## Results: density of states near the Fermi level and distance to the site's neighbours for point defects in crystals that contain silicon

I ran PBE calculations in VASP 6.6.1 for 8 point defects in crystals that contain silicon and collected their density of states near the Fermi level and distance to the site's neighbours in the table below.

| crystal | crystal structure | defect | DOS within 0.4 eV of the Fermi level (states/eV per atom) | mean distance to neighbours (Å) |
|---|---|---|---|---|
| Ta2Si3C5 | P3m1 | 5% B | 0.205 | 2.10 |
| WSi2 | I4/mmm | 5.56% As | 0.174 | 2.67 |
| VSiC2 | P3m1 | 12.5% P | 0.522 | 2.27 |
| Ni2Si | Pnma | 25% Al | 0.439 | 2.47 |
| SiC | Cm | Al-doped, cell of 30 atoms | 0.074 | 1.98 |
| Ni3PtSi4 | Pmc2_1 | 12.5% Sn | 0.292 | 2.68 |
| TiSi2 | Cmcm | 25% Ge | 0.320 | 2.63 |
| ZrNb3Si2C6 | P3m1 | 4.17% N | 0.300 | 1.81 |

I see no clear relation between distance to the site's neighbours and density of states near the Fermi level in this table. Ni3PtSi4 with 12.5% Sn has the largest distance to the site's neighbours in the table, 2.68 Å, and ZrNb3Si2C6 with 4.17% N has the smallest distance to the site's neighbours, 1.81 Å.